The following table contains the transverse speed of sound, elastic constant C33, elastic constant C12 and density of 8 crystals that contain selenium. None of the values are measured. They were obtained from calculations with PET-OMAD-S in UPET 0.3.1.

```
crystal     structure  transverse speed of sound (km/s)  C33 (GPa)  C12 (GPa)  density (g/cm³)
GaAuSiSe4         I-4                               1.8         64         23             5.98
Be5SeS4         I-4m2                               4.6        145         27             2.85
Sn3TeSe3S2         R3                               1.7         16         29             5.58
Zn4Te3Se         P3m1                               2.1        102         38             5.64
Zn2HgTeSe2       P3m1                               1.8         96         38             6.50
ZnCd3TeSe3       P3m1                               1.7         88         42             5.66
ZrSiSe         P4/nmm                               3.4        147         76             6.11
VSe           WC type                               3.6        329         88             7.27
```

- Averaged over the 4 crystals that contain tellurium, the transverse speed of sound is 1.8 km/s. For the remaining crystals the mean is 3.4 km/s.
- As a rule, though not without exceptions, the crystals whose transverse speed of sound is higher are also those whose elastic constant C33 is higher.
- The comparison of GaAuSiSe4 with ZnCd3TeSe3 runs against this pattern. Although GaAuSiSe4 has a higher transverse speed of sound (1.8 km/s versus 1.7 km/s), its elastic constant C33 of 64 GPa is lower than that of ZnCd3TeSe3 (88 GPa).